## Substitution energy, density of states near the Fermi level and distance to the site's neighbours in phosphorus-doped crystals, calculated values

The table lists substitution energy, density of states near the Fermi level and distance to the site's neighbours for 10 phosphorus-doped crystals. All values were calculated with r2SCAN in VASP.

| crystal | crystal structure | defect | substitution energy (eV) | DOS within 0.4 eV of the Fermi level (states/eV per atom) | mean distance to neighbours (Å) |
|---|---|---|---|---|---|
| Zr3CN | R3c | P-doped, cell of 30 atoms | 1.8 | 0.58 | 2.497 |
| Ti2GaAs3 | P-6m2 | P-doped, cell of 24 atoms | -0.1 | 0.58 | 2.562 |
| YSe | rock salt | P-doped, cell of 32 atoms | -0.3 | 0.49 | 2.738 |
| TiN | rock salt | P-doped, cell of 32 atoms | 4.3 | 0.41 | 2.295 |
| Nb2AsC | P6_3/mmc | P-doped, cell of 32 atoms | -0.5 | 0.34 | 2.619 |
| Hf6C5 | C2/m | P-doped, cell of 33 atoms | 0.8 | 0.24 | 2.451 |
| TaNb3N4 | Cm | P-doped, cell of 24 atoms | 2.8 | 0.13 | 2.363 |
| Si3GeC2 | Cm | P-doped, cell of 24 atoms | 1.5 | 0.13 | 1.876 |
| YAs | rock salt | P-doped, cell of 32 atoms | -0.1 | 0.07 | 2.878 |
| ScTaN2 | P6_3/mmc | P-doped, cell of 32 atoms | 4.0 | 0.04 | 2.359 |

Substitution energy and distance to the site's neighbours tend to move in opposite directions. Where the substitution energy is higher, the distance to the site's neighbours is mostly smaller. Compare P-doped TaNb3N4 with P-doped Si3GeC2. P-doped TaNb3N4 has the higher substitution energy (2.8 eV against 1.5 eV), but its distance to the site's neighbours is larger (2.363 Å against 1.876 Å). Split the table by whether the crystals contain nitrogen. The 4 that do have a mean substitution energy of 3.2 eV. The others average 0.2 eV.

Defect energies are for neutral defects, with atoms exchanged with the pure elements.